The table lists the mean nearest-neighbour distance and work function of 7 sheets that contain carbon. We calculate all values with PBEsol in VASP 6.6.1.

```
crystal   mean nearest-neighbour distance (Å)  work function (eV)
MgC12                                   1.505                3.45
InC12                                   1.578                3.57
V2CO2                                   1.807                5.32
La2C2IBr                                2.313                4.72
CdC12                                   1.606                4.33
Sc4CCl4O                                2.374                4.35
LiC12                                   1.500                3.40
```

With 5.32 eV, V2CO2 reaches the largest work function of the set. LiC12 marks the other end with 3.40 eV. The mean nearest-neighbour distance and the work function follow a common trend: where the mean nearest-neighbour distance is larger, the work function is usually larger too. The trend does not hold for Sc4CCl4O and V2CO2. Although the mean nearest-neighbour distance of Sc4CCl4O is larger (2.374 Å against 1.807 Å), its work function is smaller (4.35 eV against 5.32 eV).